Calculations with MACE-MPA-0 in MACE 0.3.16 gave the minimum optical phonon frequency, mean nearest-neighbour distance and density of 14 crystals of space group Pmmm, which are collected in this table. The column of mean atomic mass was derived from the formulas alone.

```
crystal     min. optical phonon at Γ (cm⁻¹)  mean nearest-neighbour distance (Å)  mean atomic mass (u)  density (g/cm³)
Ta3Nb5                                   63                                2.833                 125.9             11.4
AlNiCu                                  −86                                2.391                  49.7              5.6
SrCaTiSnO6                             −192                                2.139                  39.0              5.1
TaNbO4                                   50                                2.017                  56.3              7.7
Si3SnS8                                −265                                2.311                  38.3              3.2
HfGeSn2O8                                71                                2.025                  51.4              7.1
V4CN3                                    32                                2.033                  32.2              6.2
Ti2TaAl3                                 67                                2.793                  59.6              6.1
HfIr2WO8                                 56                                2.035                  72.9             10.2
Fe3Co3Pt2                                92                                2.595                  91.8             12.0
BaCaGa4                                  65                                2.810                  76.0              4.8
Ti3VSi2Ge2                              −40                                2.577                  49.5              5.5
ScTaGa2                                  66                                2.845                  91.3              8.8
InGeB4                                 −249                                2.071                  38.4              5.7
```

Where the minimum optical phonon frequency was higher, the mean atomic mass was usually higher too. The tendency did not hold for HfGeSn2O8 and Ta3Nb5. HfGeSn2O8 had a minimum optical phonon frequency of 71 cm⁻¹ and a mean atomic mass of 51.4 u, while Ta3Nb5 had 63 cm⁻¹ and 125.9 u, so the higher minimum optical phonon frequency came with the lower mean atomic mass. The phonon frequencies below included negative values. By convention these represented imaginary frequencies, and they marked the structure as not stable in this form.